# A survey of crystals that contain cadmium: computed Young's modulus, Fermi velocity and density

For 15 crystals that contain cadmium, the Young's modulus, Fermi velocity and density listed in the table are results of calculations carried out with VASP 6.6.1 at the r2SCAN level.

| crystal | Young's modulus (GPa) | mean Fermi velocity (×10⁵ m/s) | density (g/cm³) |
|---|---|---|---|
| MgCd (R-3m) | 43.9 | 12.80 | 5.24 |
| MgCd (P4/mmm) | 31.3 | 12.94 | 5.43 |
| MgCd (Pmma) | 63.6 | 10.03 | 5.45 |
| Cd2TeS (P4/mmm) | 78.9 | 4.79 | 6.52 |
| LaCd (CsCl type) | 50.8 | 2.96 | 6.89 |
| CdSnAs2 (R-3m) | 78.8 | 7.30 | 6.93 |
| YCdPd (half-Heusler) | 53.1 | 5.46 | 7.01 |
| MgCdAg2 (Heusler) | 67.6 | 14.29 | 7.99 |
| HgCdTe2 (P4/mmm) | 58.1 | 6.33 | 8.35 |
| NbCd3 (Cu3Au type) | 135.4 | 4.97 | 9.11 |
| Cd3Ni (Cu3Au type) | 78.5 | 8.74 | 9.33 |
| Cd3Mo (Cu3Au type) | 142.1 | 3.78 | 9.60 |
| CdPd (WC type) | 88.1 | 8.57 | 10.46 |
| TaCd3 (Cu3Au type) | 137.7 | 5.60 | 11.10 |
| CdPt3 (Cu3Au type) | 158.4 | 4.47 | 17.96 |

- At one end of the range of Young's moduli stands CdPt3 with 158.4 GPa, at the other MgCd (P4/mmm) with 31.3 GPa.
- In most of these crystals a higher Young's modulus is matched by a higher density, although this holds as a tendency rather than a rule.
- One pair that goes against it is Cd2TeS and HgCdTe2. Although Cd2TeS has the higher Young's modulus, 78.9 GPa compared with 58.1 GPa, its density of 6.52 g/cm³ is lower than the 8.35 g/cm³ of HgCdTe2.
- A mean Young's modulus of 51.6 GPa is found for the 4 crystals that contain magnesium, whereas the others reach an average of 96.4 GPa.